**Shear modulus and bulk modulus of crystals of space group Cm**

For 16 crystals of space group Cm, the shear modulus and bulk modulus were calculated with PET-OMat-S, using UPET. The results are gathered in the table below. Unlike the other columns, the mean atomic mass does not come from the calculations but from the formula of each crystal.

\begin{tabular}{lrrr}
\hline
crystal & shear modulus (GPa) & bulk modulus (GPa) & mean atomic mass (u) \\
\hline
SiGe2Pb & 28.52 & 49 & 95 \\
Mg3Hg3SeS5 & 17.08 & 50 & 76 \\
Zn3Cd2Se2S3 & 23.98 & 57 & 68 \\
Ti2BiSbO6 & 28.94 & 57 & 52 \\
Ge3C & 54.00 & 85 & 57 \\
ScGaInN3 & 59.88 & 139 & 45 \\
Al5Ni2Cu2Ir & 68.17 & 140 & 57 \\
Si5GeSnC5 & 114.78 & 156 & 33 \\
YSc2AlN4 & 113.18 & 167 & 33 \\
Si2SnC5 & 97.67 & 177 & 29 \\
CoPt6IrSi8 & 78.81 & 184 & 103 \\
VW4Si7Ge3 & 141.31 & 191 & 80 \\
HfTaSi8C10 & 114.39 & 193 & 35 \\
Nb3W3C5 & 141.36 & 211 & 81 \\
WMo6C7 & 232.65 & 350 & 60 \\
WMoN2 & 221.39 & 351 & 77 \\
\hline
\end{tabular}

The bulk modulus ranges from 49 GPa for SiGe2Pb to 351 GPa for WMoN2. There is a tendency in the table for the shear modulus to be higher where the bulk modulus is higher. CoPt6IrSi8 and Si5GeSnC5 are one example that goes against this tendency. CoPt6IrSi8 has the higher bulk modulus (184 GPa against 156 GPa), but its shear modulus is lower: 78.81 GPa against 114.78 GPa. The 4 crystals that contain tungsten have a mean bulk modulus of 276 GPa, while the others average 121 GPa.